## Table of distance to the site's neighbours, change in volume per atom and substitution energy for scandium-doped crystals

The following table covers 18 scandium-doped crystals. Their distance to the site's neighbours, change in volume per atom and substitution energy are not measured values but results of PET-MAD-S 1.6 calculations that I carried out with UPET.

| crystal | crystal structure | defect | mean distance to neighbours (Å) | change in volume (%) | substitution energy (eV) |
|---|---|---|---|---|---|
| CdS | zinc blende | Sc-doped, cell of 32 atoms | 2.47 | −0.2 | −2.7 |
| Rh | fcc | Sc-doped, cell of 27 atoms | 2.70 | 0.9 | −2.5 |
| MgZn2 | P6_3/mmc | Sc-doped, cell of 36 atoms | 3.03 | 0.4 | −1.0 |
| ZrNb3C4 | R-3m | Sc-doped, cell of 32 atoms | 2.28 | −0.1 | −0.6 |
| BaZrAg2Sb4 | P4mm | Sc-doped, cell of 32 atoms | 3.25 | 0.2 | −0.5 |
| Mo | bcc | Sc-doped, cell of 32 atoms | 2.79 | 0.3 | −0.3 |
| Zr2CN | P4/mmm | Sc-doped, cell of 32 atoms | 2.33 | −0.4 | −0.3 |
| HfNb3Al2C2 | P3m1 | Sc-doped, cell of 32 atoms | 2.27 | 0.7 | −0.2 |
| ZrHf5 | P-6m2 | Sc-doped, cell of 24 atoms | 3.19 | 0.3 | −0.1 |
| TiTa3C3 | R3m | Sc-doped, cell of 28 atoms | 2.29 | 0.7 | −0.1 |
| TiTaSi4 | Amm2 | Sc-doped, cell of 30 atoms | 2.69 | 1.7 | 0.3 |
| ZrB2 | P6/mmm | Sc-doped, cell of 54 atoms | 2.54 | −0.1 | 0.3 |
| ZrAl3 | I4/mmm | Sc-doped, cell of 32 atoms | 2.90 | 0.0 | 0.3 |
| TiTaAl6 | Cmmm | Sc-doped, cell of 32 atoms | 2.86 | 1.4 | 0.4 |
| TiBe12 | I4/mmm | Sc-doped, cell of 52 atoms | 2.72 | 1.3 | 0.4 |
| TaCo6Mo | P4/mmm | Sc-doped, cell of 32 atoms | 2.57 | 0.4 | 0.5 |
| ZrHf3C4 | Pmmm | Sc-doped, cell of 32 atoms | 2.35 | −0.2 | 0.8 |
| LaTe | rock salt | Sc-doped, cell of 32 atoms | 3.06 | −1.3 | 1.4 |

No clear trend links the distances to the site's neighbours in the table to the substitution energies. The distance to the site's neighbours does not separate Sc-doped MgZn2 and Sc-doped LaTe (3.03 Å against 3.06 Å), but the substitution energy does, at −1.0 eV and 1.4 eV. Among these crystals, the substitution energy reaches its maximum of 1.4 eV for Sc-doped LaTe and its minimum of −2.7 eV for Sc-doped CdS. The defects are neutral, and their energies refer to atoms exchanged with the pure elements.